Worked example: transverse speed of sound, longitudinal speed of sound and formation energy of crystals that contain magnesium

Here 15 crystals that contain magnesium are set out with their transverse speed of sound, longitudinal speed of sound and formation energy. None of these figures is measured: each was computed with PBEsol in the unnamed plane-wave code.

| crystal | structure | transverse speed of sound (km/s) | longitudinal speed of sound (km/s) | formation energy (eV/atom) |
|---|---|---|---|---|
| MgBe7C4 | P-43m | 7.6 | 12.3 | −0.03 |
| Mg2ZrTi3O10 | Cm | 4.2 | 8.1 | −3.11 |
| MgNb2S4 | Pnnm | 3.6 | 6.1 | −1.36 |
| Mg8TeSe4S3 | R-3m | 3.4 | 5.7 | −1.25 |
| Mg6Se5S | C2/m | 3.4 | 5.6 | −1.30 |
| MgSeO4 | Cmcm | 3.3 | 5.6 | −1.48 |
| Mg4TeSe2S | P3m1 | 2.1 | 4.5 | −1.14 |
| MgZnSe2 | R3m | 2.2 | 4.4 | −0.92 |
| MgZnSe2 | Pmc2_1 | 2.1 | 4.4 | −0.93 |
| Mg2Zn2Te3Se | R3m | 1.9 | 3.8 | −0.63 |
| Mg3Zn2Hg3Se8 | Cmm2 | 1.7 | 3.6 | −0.69 |
| MgZnCd2Te4 | Pm | 1.7 | 3.4 | −0.48 |
| MgGa2Te3Se | P1 | 1.8 | 3.2 | −0.51 |
| MgCd2HgTe4 | I-4 | 1.5 | 3.1 | −0.43 |
| MgCdHg3Te5 | Imm2 | 1.4 | 2.9 | −0.32 |

Looking down the transverse speed of sound column, the values run from 1.4 km/s for MgCdHg3Te5 up to 7.6 km/s for MgBe7C4. As a general tendency, where the transverse speed of sound is higher, the longitudinal speed of sound is higher too. This does not hold for every pair. Although the transverse speed of sound of MgZnSe2 (R3m) (2.2 km/s) is higher than that of Mg4TeSe2S (2.1 km/s), the longitudinal speed of sound of MgZnSe2 (R3m) is lower: 4.4 km/s against 4.5 km/s. The 3 crystals that contain cadmium have a mean transverse speed of sound of 1.5 km/s, while the others average 3.1 km/s.